## Computed density of states near the Fermi level, distance to the site's neighbours and change in volume per atom for a set of point defects in crystals that contain molybdenum

For 6 point defects in crystals that contain molybdenum, the density of states near the Fermi level, distance to the site's neighbours and change in volume per atom were calculated with HSEsol in the unnamed plane-wave code, and the table gathers the results.

| crystal | crystal structure | defect | DOS within 0.4 eV of the Fermi level (states/eV per atom) | mean distance to neighbours (Å) | change in volume (%) |
|---|---|---|---|---|---|
| Al2WMo5 | P-4m2 | Ti-doped, cell of 32 atoms | 0.314 | 2.85 | 0.0 |
| Ir3Mo | P6_3/mmc | 25% Nb | 0.428 | 2.72 | 0.8 |
| V5Mo | P-3m1 | Hf-doped, cell of 36 atoms | 0.892 | 2.71 | 2.1 |
| MoN | WC type | Ti-doped, cell of 36 atoms | 0.411 | 2.12 | −0.3 |
| Nb2AlMo2C3 | P6_3/mmc | 6.25% W | 0.350 | 2.06 | 0.0 |
| Ga2Mo2C | P6_3/mmc | 6.25% V | 0.324 | 2.00 | −0.8 |

In most rows, change in volume per atom and density of states near the Fermi level move together: a larger change in volume per atom usually comes with a higher density of states near the Fermi level. One pair that goes against it is Ti-doped Al2WMo5 and Ti-doped MoN. Although Ti-doped Al2WMo5 has the larger change in volume per atom, 0.0 % compared with −0.3 %, its density of states near the Fermi level of 0.314 states/eV per atom is lower than the 0.411 states/eV per atom of Ti-doped MoN.